Below are the surface energy and mean nearest-neighbour distance of 10 films that contain chromium. The calculations used PET-OMat-S as implemented in UPET 0.3.1.

```
crystal,crystal structure,film,surface energy (J/m²),mean nearest-neighbour distance (Å)
CrNi3(100),I4/mmm,3.5 Å,2.611,2.3578
VCr3B3C(010),Amm2,5.9 Å,3.501,1.9017
CrAuO2(11-20),R-3m,4.6 Å,1.323,1.9731
NaCrS2(11-20),R-3m,8.8 Å,0.764,2.4619
CrAl(100),P4/nmm,11.9 Å,2.371,2.4927
TaCrO4(100),Cmmm,13.0 Å,1.821,1.9310
CrSnO4(100),Cmmm,6.5 Å,0.842,1.9203
CrFe2(10-10),P-3m1,13.7 Å,2.864,2.4028
TaCr2(10-10),P6_3/mmc,8.4 Å,3.108,2.4859
CrP(100),Pnma,5.3 Å,2.476,2.3312
```

Of all entries, VCr3B3C(010) has the highest surface energy (3.501 J/m²) and NaCrS2(11-20) the lowest surface energy (0.764 J/m²). Knowing the mean nearest-neighbour distance of a crystal in this table tells little about its surface energy.

Averaged over the 3 crystals that contain oxygen, the surface energy is 1.329 J/m². For the rest it is 2.528 J/m². The mean nearest-neighbour distance hardly separates VCr3B3C(010) (1.9017 Å) from CrSnO4(100) (1.9203 Å). Their surface energies, 3.501 J/m² and 0.842 J/m², are clearly apart.